Fermi velocity and density of states near the Fermi level computed for crystals of space group P4/mmm

The table lists Fermi velocity and density of states near the Fermi level for 19 crystals of space group P4/mmm, calculated with PBE in FLEUR. Geometries come from a prior relaxation with PBEsol. The mean atomic mass is not calculated but follows from the formula.

| crystal | mean Fermi velocity (×10⁵ m/s) | mean atomic mass (u) | DOS within 0.2 eV of the Fermi level (states/eV per atom) |
|---|---|---|---|
| CrCo | 4.07 | 55.46 | 0.8 |
| SrCa | 2.80 | 63.85 | 1.2 |
| NbCo2Cu | 4.05 | 68.58 | 0.2 |
| ScNbGa2 | 2.90 | 69.33 | 0.7 |
| AlSb | 12.97 | 74.37 | 0.5 |
| Co2RuMo | 3.34 | 78.72 | 0.8 |
| ZnNiRu2 | 3.11 | 81.55 | 1.3 |
| ZnNiAg2 | 6.45 | 84.95 | 0.3 |
| GaAlSb2 | 8.49 | 85.06 | 0.5 |
| AgSe3 | 10.82 | 86.20 | 0.4 |
| TiTaCo2 | 2.78 | 86.67 | 1.1 |
| InTlP2 | 8.30 | 95.29 | 0.4 |
| NbRh | 6.21 | 97.91 | 0.8 |
| Hf2AlCu | 3.91 | 111.88 | 0.6 |
| NiPtRu2 | 3.02 | 113.98 | 1.6 |
| WMo3 | 4.80 | 117.92 | 0.5 |
| LiInPt2 | 8.11 | 127.98 | 0.3 |
| TaNbW2 | 7.03 | 160.38 | 0.6 |
| Ta3W | 5.71 | 181.67 | 1.0 |

The highest density of states near the Fermi level belongs to NiPtRu2, at 1.6 states/eV per atom. The lowest density of states near the Fermi level belongs to NbCo2Cu, at 0.2 states/eV per atom. Where the Fermi velocity is higher, the density of states near the Fermi level is mostly lower. Compared with NbCo2Cu, AlSb has the higher Fermi velocity (12.97 ×10⁵ m/s against 4.05 ×10⁵ m/s), yet its density of states near the Fermi level of 0.5 states/eV per atom is higher than the 0.2 states/eV per atom of NbCo2Cu. The mean density of states near the Fermi level is 1.2 states/eV per atom among the 3 crystals that contain ruthenium and 0.6 states/eV per atom among the others.